### Calculated density and volume per atom of crystals that contain sulfur

For 10 crystals that contain sulfur, the density and volume per atom were calculated with r2SCAN+rVV10 using the unnamed code, and the results are collected in the following table. No calculation is needed for the mean atomic mass, which is given by the formula.

| crystal | density (g/cm³) | volume per atom (Å³) | mean atomic mass (u) |
|---|---|---|---|
| PtSO (P3m1) | 9.505 | 14.2 | 81.0 |
| Pt4SeS3O4 (P3m1) | 9.789 | 14.4 | 85.0 |
| VMoS4 (C2/m) | 4.350 | 17.5 | 45.9 |
| BePbS2 (I4/mcm) | 6.110 | 19.0 | 70.1 |
| TiNbSe2S2 (P-3m1) | 4.887 | 20.5 | 60.5 |
| AlSiS (R-3m) | 2.250 | 21.4 | 29.0 |
| Sc2GeS4 (R3m) | 3.160 | 21.8 | 41.5 |
| Cd4Se3S (Pmmm) | 6.793 | 22.0 | 89.8 |
| ZnSnS2 (P-6m2) | 3.783 | 27.2 | 62.1 |
| ZnCd2Hg3Te3S3 (Cm) | 6.593 | 28.8 | 114.2 |

Among these crystals, the highest density belongs to Pt4SeS3O4 (9.789 g/cm³) and the lowest density to AlSiS (2.250 g/cm³). On the whole, a higher mean atomic mass goes with a higher density in this table. ZnCd2Hg3Te3S3 and PtSO run against this tendency: the mean atomic mass of ZnCd2Hg3Te3S3 is higher (114.2 u against 81.0 u), yet its density is lower (6.593 g/cm³ against 9.505 g/cm³). The lower density of ZnCd2Hg3Te3S3 compared with PtSO, in spite of its heavier atoms, comes from the larger space each atom takes up. With a volume per atom of 28.8 Å³ against 14.2 Å³, the volume term outweighs the mass term.